For this table we took 7 nitrogen-doped crystals that contain oxygen and ran PBEsol calculations in Quantum ESPRESSO 7.5 to get their distance to the site's neighbours, maximum gap near the Fermi level, substitution energy and change in volume per atom.

\begin{tabular}{lrrrrrr}
\hline
crystal & crystal structure & defect & mean distance to neighbours (Å) & max. gap near the Fermi level (eV) & substitution energy (eV) & change in volume (\%) \\
\hline
ZnO & P4\_2/mnm & N-doped, cell of 32 atoms & 1.9279 & 0.630 & 4.4 & -0.188 \\
BaSrTi2O6 & I4mm & N-doped, cell of 40 atoms & 1.9403 & 1.198 & 5.2 & 0.220 \\
RbNaH2O2 & Pm & N-doped, cell of 36 atoms & 1.0482 & 0.913 & 4.9 & 0.264 \\
CsO & Immm & N-doped, cell of 32 atoms & 1.3567 & 0.496 & 2.8 & 0.564 \\
SrLaAlO4 & I4mm & N-doped, cell of 35 atoms & 2.0101 & 2.261 & 5.6 & 0.617 \\
La3YO6 & P3m1 & N-doped, cell of 30 atoms & 2.3479 & 2.825 & 5.5 & 0.620 \\
YTaO4 & P2\_1 & N-doped, cell of 24 atoms & 2.3350 & 2.190 & 5.1 & 1.123 \\
\hline
\end{tabular}

When we lined up substitution energy against maximum gap near the Fermi level, the crystals with a higher substitution energy mostly had a larger maximum gap near the Fermi level too, though not in every case. Take N-doped BaSrTi2O6 and N-doped YTaO4. N-doped BaSrTi2O6 had a higher substitution energy (5.2 eV vs. 5.1 eV) but a smaller maximum gap near the Fermi level (1.198 eV vs. 2.190 eV), which went against the trend. For maximum gap near the Fermi level, the range ran from 0.496 eV for N-doped CsO up to 2.825 eV for N-doped La3YO6. The defect energies were for neutral defects, with atoms exchanged with the pure elements.